Calculated values of the density and bulk modulus for 7 crystals that contain gallium are collected in the table. The calculations used PET-MAD-S 1.6 in UPET 0.3.1. Whether each of these crystals can be made is not shown by calculations of this kind, and a few of them exist only on paper.

| crystal | density (g/cm³) | bulk modulus (GPa) |
|---|---|---|
| LuGaO3 (R3) | 8.2 | 153.41 |
| GaIn5As3N3 (Cm) | 6.2 | 86.94 |
| GaIn2Sb3 (I-4m2) | 5.6 | 43.94 |
| YSc2GaN4 (R3m) | 5.5 | 188.79 |
| GaCuAsBr (I2_12_12_1) | 5.1 | 45.32 |
| Al3Ga4InAs8 (P3m1) | 4.7 | 64.54 |
| Ga5P4N (Imm2) | 4.4 | 91.32 |

Looking at the density column, the highest value belongs to LuGaO3 (8.2 g/cm³) and the lowest to Ga5P4N (4.4 g/cm³). Sorting by density does not bring the bulk modulus into any recognisable order for this set. The density of GaIn2Sb3 (5.6 g/cm³) is close to that of YSc2GaN4 (5.5 g/cm³). Their bulk modulus, however, differs clearly: 43.94 GPa for GaIn2Sb3, 188.79 GPa for YSc2GaN4.